Electron affinity, minimum direct gap and ionisation energy of films that contain indium

This table lists the electron affinity, minimum direct gap and ionisation energy of 11 films that contain indium, which I calculated with WC in GPAW. All structures come from an earlier relaxation with PBEsol, and I used them as they were.

```
crystal	crystal structure	film	electron affinity (eV)	minimum direct gap (eV)	ionisation energy (eV)
Al2GaIn2P5(010)	Cm	6.0 Å	4.876	0.750	5.44
InCuSe2(110)	I-42d	4.1 Å	3.782	1.360	5.14
GaIn2As2P(010)	Cm	8.3 Å	3.780	1.215	4.99
Ga2InP3(010)	Imm2	11.8 Å	4.464	1.437	5.29
ScAlInN3(010)	Imm2	4.5 Å	3.089	1.352	4.42
GaIn2P3(010)	Imm2	12.1 Å	3.952	1.130	5.08
InTlS2(11-20)	R-3m	7.7 Å	4.517	0.925	5.44
InSb(110)	zinc blende	18.4 Å	4.006	0.388	4.39
InP(110)	zinc blende	14.5 Å	4.180	0.988	5.17
Ga3InSbAs3(010)	Cm	8.3 Å	3.984	1.060	4.90
GaInSb2(11-20)	P3m1	4.5 Å	3.612	1.321	4.93
```

The electron affinity ranges from 3.089 eV for ScAlInN3(010) up to 4.876 eV for Al2GaIn2P5(010). On the whole, a larger electron affinity goes with a higher ionisation energy in this table. InSb(110) has a larger electron affinity than GaIn2As2P(010) (4.006 eV against 3.780 eV), yet its ionisation energy is lower (4.39 eV against 4.99 eV).